### Computed formation energy, lattice parameter a and density of some crystals of space group P3m1 that contain nitrogen

The table below lists the formation energy, lattice parameter a and density of 9 crystals of space group P3m1 that contain nitrogen, as calculated with r2SCAN+rVV10 in the unnamed code.

| crystal | formation energy (eV/atom) | a (Å) | density (g/cm³) |
|---|---|---|---|
| MgHfN2 | -1.6201 | 3.2426 | 7.760 |
| HfZnN2 | -1.2263 | 3.2377 | 9.441 |
| HfNbMo2N4 | -0.9445 | 2.9629 | 10.269 |
| Al2PN | -0.8309 | 3.4595 | 2.754 |
| Al3GaP2N2 | -0.6443 | 3.4952 | 3.277 |
| Al2In4PN5 | -0.3845 | 3.4473 | 5.641 |
| SiPbN2 | -0.2746 | 3.1103 | 7.213 |
| RuW3CN3 | -0.0585 | 2.8581 | 14.377 |
| In2B4Sb3N3 | 0.3811 | 3.1991 | 5.975 |

As a rule, though not always, the crystals whose density is higher are those whose lattice parameter a is smaller. Not every pair fits, however. For MgHfN2 and In2B4Sb3N3 the density is 7.760 g/cm³ and 5.975 g/cm³, and the lattice parameter a is 3.2426 Å and 3.1991 Å, so the higher density here goes with the larger lattice parameter a. If we separate the 3 crystals that contain phosphorus from the rest, we find a mean lattice parameter a of 3.4673 Å for them and of 3.1018 Å for the others. No crystal in the table exceeds Al3GaP2N2 in lattice parameter a, which reaches 3.4952 Å there, and none falls below RuW3CN3, at 2.8581 Å.